Here are 7 crystals of space group Fm-3m with their maximum atomic spin moment, effective hole mass and mean nearest-neighbour distance, all calculated with r2SCAN in VASP 6.6.1.

```
crystal    max. spin moment of an atom (μB)  hole mass (mₑ)  mean nearest-neighbour distance (Å)
Cs2MnF6                                 2.8            4.98                                2.121
Ba2GaOsO6                               2.0            1.87                                2.163
Sr2RuBiO6                               2.1            0.20                                2.180
Ba2RuBiO6                               2.1            0.22                                2.203
Li6VBr8                                 2.7            6.35                                2.690
K3MoBr6                                 2.5            2.39                                2.920
K3MoI6                                  2.5            2.20                                3.156
```

As a rule, though not a strict one, a crystal with a larger maximum atomic spin moment also has a larger effective hole mass. Sr2RuBiO6 and Ba2GaOsO6 go against this: Sr2RuBiO6 has the larger maximum atomic spin moment (2.1 μB against 2.0 μB), yet its effective hole mass is smaller, 0.20 mₑ against 1.87 mₑ. Li6VBr8 has the largest effective hole mass in the table, 6.35 mₑ, and Sr2RuBiO6 the smallest, 0.20 mₑ.